Computed Sommerfeld coefficient, quasiparticle mass enhancement and maximum instantaneous d-shell moment for a set of crystals of space group I4/mmm

In the table, 9 crystals of space group I4/mmm are listed together with their Sommerfeld coefficient, quasiparticle mass enhancement and maximum instantaneous d-shell moment, obtained from PBEsol+DMFT calculations performed in w2dynamics. These calculations start from structures relaxed with a different method, r2SCAN. The calculations assume a paramagnet at 600 K. The mean atomic mass in the table is not a calculated result but follows from the chemical formula.

| crystal | Sommerfeld coefficient γ (mJ/(K²·mol of atoms)) | mass enhancement | mean atomic mass (u) | max. instantaneous moment of a d shell (μB) |
|---|---|---|---|---|
| CoNi3 | 27.600 | 2.895 | 59 | 1.78 |
| CoCu8 | 5.535 | 3.182 | 63 | 1.68 |
| Al2Ni5Pt | 4.791 | 1.671 | 68 | 1.01 |
| Ba2MoO4 | 2.180 | 2.210 | 62 | 1.91 |
| La4Ni3O8 | 1.815 | 3.321 | 57 | 1.06 |
| Sr2MoO4 | 1.755 | 2.048 | 48 | 1.85 |
| ZrNi2Si2 | 1.276 | 1.143 | 53 | 0.97 |
| VW2 | 1.108 | 1.075 | 140 | 1.78 |
| NbGe2 | 0.769 | 1.074 | 79 | 1.73 |

The smallest Sommerfeld coefficient was calculated for NbGe2, 0.769 mJ/(K²·mol of atoms), whereas CoNi3 reaches the largest Sommerfeld coefficient in the set, 27.600 mJ/(K²·mol of atoms). The quasiparticle mass enhancements roughly follow the Sommerfeld coefficients, with the larger quasiparticle mass enhancements found mostly among the crystals of larger Sommerfeld coefficient. This does not hold for CoNi3 compared with La4Ni3O8. With a larger Sommerfeld coefficient, 27.600 mJ/(K²·mol of atoms) versus 1.815 mJ/(K²·mol of atoms), CoNi3 nonetheless has a smaller quasiparticle mass enhancement, 2.895 versus 3.321.